The table lists the effective hole mass, lattice parameter c, volume per atom and minimum direct gap of 9 crystals with the wurtzite structure, calculated with rSCAN in GPAW.

| crystal | hole mass (mₑ) | c (Å) | volume per atom (Å³) | minimum direct gap (eV) |
|---|---|---|---|---|
| InP | 0.20 | 6.83 | 25.6 | 1.1 |
| CdSe | 0.26 | 7.07 | 28.7 | 1.1 |
| GaP | 0.27 | 6.36 | 20.5 | 1.7 |
| BP | 0.34 | 5.29 | 11.6 | 2.9 |
| CdS | 0.41 | 6.75 | 25.2 | 1.6 |
| GaN | 0.42 | 5.23 | 11.7 | 2.3 |
| AlP | 0.46 | 6.35 | 20.5 | 2.9 |
| BN | 0.67 | 4.20 | 5.9 | 9.0 |
| AlN | 0.71 | 4.98 | 10.4 | 5.0 |

Where the minimum direct gap is larger, the effective hole mass is usually larger too. BP has a larger minimum direct gap than GaN, 2.9 eV against 2.3 eV, but a smaller effective hole mass, 0.34 mₑ against 0.42 mₑ. This runs against the trend.